**Crystals that contain antimony compared by volume per atom and maximum zone-centre phonon frequency without LO shift**

Below are the volume per atom and maximum zone-centre phonon frequency without LO shift of 12 crystals that contain antimony. The values are results of PET-MAD-S 1.6+D3(BJ) calculations carried out with UPET 0.3.1. Unlike the other columns, the mean atomic mass is not calculated but taken from the formula.

```
crystal      structure  volume per atom (Å³)  max. phonon at Γ, no LO shift (cm⁻¹)  mean atomic mass (u)
GaB5Sb3N3           C2                  18.2                                1334.7                  44.3
Sb2S3             R-3m                  24.0                                 293.0                  67.9
KSbS2             R-3m                  25.8                                 247.8                  56.2
Al4BSb5           Imm2                  26.5                                 507.6                  72.8
BiSbSe3             Cm                  27.9                                 198.9                 113.5
AlGa2Sb3          Imm2                  28.6                                 320.8                  88.6
In4SbAs2P           Cm                  28.8                                 305.9                  95.2
Sb4Te3S3            Cm                  28.9                                 258.8                  96.6
In5SbAs4         I-4m2                  29.2                                 226.1                  99.6
AlGa2InSb4        P3m1                  30.0                                 321.7                  96.0
Bi3SbTe3Se3        R3m                  31.1                                 182.9                 136.8
Bi5SbTe6          P3m1                  34.3                                 161.5                 161.0
```

The highest maximum zone-centre phonon frequency without LO shift in the table is that of GaB5Sb3N3, 1334.7 cm⁻¹, and the lowest is that of Bi5SbTe6, 161.5 cm⁻¹. The maximum zone-centre phonon frequency without LO shift and the mean atomic mass tend to change in opposite directions: crystals with a higher maximum zone-centre phonon frequency without LO shift mostly have a lower mean atomic mass. The trend is broken by AlGa2InSb4 and KSbS2. With 321.7 cm⁻¹, AlGa2InSb4 has a higher maximum zone-centre phonon frequency without LO shift than KSbS2 with 247.8 cm⁻¹, but the mean atomic mass of AlGa2InSb4 (96.0 u) is higher than that of KSbS2 (56.2 u). The 3 crystals that contain gallium have a mean maximum zone-centre phonon frequency without LO shift of 659.1 cm⁻¹. For the others, the mean is 264.7 cm⁻¹.